Each row of the table is one of 11 point defects in crystals that contain boron. The columns hold distance to the site's neighbours, density of states near the Fermi level and change in volume per atom. These were obtained from calculations with HSE06 in the unnamed plane-wave code.

<table>
<tr><th>crystal</th><th>crystal structure</th><th>defect</th><th>mean distance to neighbours (Å)</th><th>DOS within 0.4 eV of the Fermi level (states/eV per atom)</th><th>change in volume (%)</th></tr>
<tr><td>VB2</td><td>P6/mmm</td><td>W-doped, cell of 24 atoms</td><td>2.32</td><td>0.3</td><td>1.930</td></tr>
<tr><td>Ru2B3</td><td>P6_3/mmc</td><td>4.17% Ga</td><td>2.05</td><td>0.2</td><td>2.699</td></tr>
<tr><td>B7P2N5</td><td>R3m</td><td>16.7% Te</td><td>2.14</td><td>0.1</td><td>2.262</td></tr>
<tr><td>AgBF5</td><td>P4/n</td><td>5% O</td><td>1.92</td><td>0.3</td><td>−1.415</td></tr>
<tr><td>NbB2</td><td>P6/mmm</td><td>6.25% Al</td><td>1.99</td><td>0.3</td><td>4.701</td></tr>
<tr><td>YB4</td><td>P4/mbm</td><td>Lu-doped, cell of 40 atoms</td><td>2.80</td><td>0.1</td><td>−0.361</td></tr>
<tr><td>Nb5Ge3B</td><td>P6_3/mcm</td><td>8.33% Sb</td><td>2.95</td><td>0.4</td><td>1.180</td></tr>
<tr><td>W2B</td><td>I4/mcm</td><td>Hf-doped, cell of 24 atoms</td><td>2.80</td><td>0.4</td><td>1.389</td></tr>
<tr><td>NbB</td><td>Cmcm</td><td>Ga-doped, cell of 28 atoms</td><td>2.11</td><td>0.2</td><td>3.166</td></tr>
<tr><td>ZrB2</td><td>P6/mmm</td><td>Nb-doped, cell of 24 atoms</td><td>2.51</td><td>0.1</td><td>−1.450</td></tr>
<tr><td>B13C2</td><td>R-3m</td><td>N-doped, cell of 60 atoms</td><td>1.73</td><td>0.1</td><td>−0.713</td></tr>
</table>

Knowing the density of states near the Fermi level of a crystal in this table says little about its distance to the site's neighbours. The largest distance to the site's neighbours in the table is that of Nb5Ge3B with 8.33% Sb, 2.95 Å. The smallest is that of N-doped B13C2, 1.73 Å.